Lattice parameter c and density computed for crystals of the WC type that contain nitrogen

The table below lists the lattice parameter c and density of 7 crystals of the WC type that contain nitrogen, calculated with SevenNet-0 in SevenNet.

```
crystal	c (Å)	density (g/cm³)
HfN	2.8825	13.335
NbN	2.9055	8.006
TaN	2.8996	14.786
VN	2.6474	6.250
CrN	2.5957	6.773
MoN	2.8508	8.897
WN	2.9100	15.797
```

Among the crystals considered, WN has the highest density (15.797 g/cm³) and VN the lowest (6.250 g/cm³). The lattice parameter c tends to be larger where the density is higher, although the trend is not strict. One departure from the trend involves HfN and NbN: HfN has the higher density of the two (13.335 g/cm³ versus 8.006 g/cm³) but the smaller lattice parameter c (2.8825 Å versus 2.9055 Å).